Computed surface energy and mean nearest-neighbour distance of films that contain copper

The table below lists surface energy and mean nearest-neighbour distance for 8 films that contain copper. All values were calculated with MACE-MPA-0 in MACE.

| crystal | crystal structure | film | surface energy (J/m²) | mean nearest-neighbour distance (Å) |
|---|---|---|---|---|
| NiCu(110) | C2/m | 9.5 Å | 2.08 | 2.4244 |
| CoNiCu2(110) | Pmmm | 4.1 Å | 1.56 | 2.3905 |
| AlNiCu2(11-20) | R-3m | 3.9 Å | 1.41 | 2.4683 |
| Al2Cu3(001) | C2/m | 12.9 Å | 1.40 | 2.5242 |
| Al2Cu(110) | antifluorite | 10.2 Å | 1.14 | 2.4912 |
| NiCu2Ag(10-10) | P-3m1 | 4.6 Å | 1.03 | 2.4758 |
| NbCu(11-20) | NiAs type | 4.0 Å | 1.02 | 2.5022 |
| CuAu(11-20) | WC type | 7.1 Å | 0.88 | 2.5901 |

The surface energy of NiCu(110) is the highest in the set (2.08 J/m²). The surface energy of CuAu(11-20) is the lowest (0.88 J/m²). Sorting by surface energy roughly reverses the order by mean nearest-neighbour distance. A higher surface energy mostly means a smaller mean nearest-neighbour distance. An exception: Al2Cu3(001) has a higher surface energy than NiCu2Ag(10-10) (1.40 J/m², 1.03 J/m²), but a larger mean nearest-neighbour distance (2.5242 Å, 2.4758 Å). Mean surface energy: 1.52 J/m² for the 4 crystals that contain nickel, 1.11 J/m² for the rest.